## Crystals that contain tellurium: mean nearest-neighbour distance, density and formation energy

For 12 crystals that contain tellurium, I calculated the mean nearest-neighbour distance, density and formation energy with PET-OMat-S+D3(BJ), using UPET 0.3.1. The values are collected below. Unlike the other columns, the mean atomic mass is taken from the formula rather than from any calculation.

| crystal | mean nearest-neighbour distance (Å) | density (g/cm³) | formation energy (eV/atom) | mean atomic mass (u) |
|---|---|---|---|---|
| WMoTeS3 (Pm) | 2.451 | 7.181 | −0.760 | 83.93 |
| BaBeTe2 (P3m1) | 2.661 | 4.793 | −0.550 | 100.39 |
| BiTeI (P3m1) | 3.112 | 6.864 | −0.495 | 154.49 |
| Cd3HgTeSe2S (Cm) | 2.618 | 6.048 | −0.420 | 106.93 |
| W2TeSe3 (P-6m2) | 2.585 | 9.638 | −0.417 | 122.03 |
| Ga4Te3Se (P3m1) | 2.541 | 5.379 | −0.354 | 92.58 |
| CdTe (wurtzite) | 2.825 | 5.740 | −0.352 | 120.00 |
| Bi6Te3Se4S2 (P-1) | 2.877 | 7.605 | −0.316 | 134.45 |
| Bi3Sb3Te3Se4S2 (P1) | 2.810 | 6.826 | −0.261 | 117.00 |
| BiSbTe3 (Cm) | 3.042 | 7.189 | −0.176 | 142.71 |
| Hg4Te2SeS (P-42m) | 2.671 | 7.736 | −0.115 | 146.07 |
| Hg8Te7Se (Pmm2) | 2.798 | 7.758 | −0.092 | 161.06 |

Of the crystals listed, BiTeI has the largest mean nearest-neighbour distance, at 3.112 Å, while WMoTeS3 has the smallest, at 2.451 Å. The mean nearest-neighbour distance and the mean atomic mass broadly rise together. Crystals with a larger mean nearest-neighbour distance mostly also have a higher mean atomic mass. Compare CdTe with Hg4Te2SeS. The mean nearest-neighbour distance is 2.825 Å for CdTe and 2.671 Å for Hg4Te2SeS, so it is larger for CdTe, yet the mean atomic mass of CdTe, 120.00 u, is lower than the 146.07 u of Hg4Te2SeS.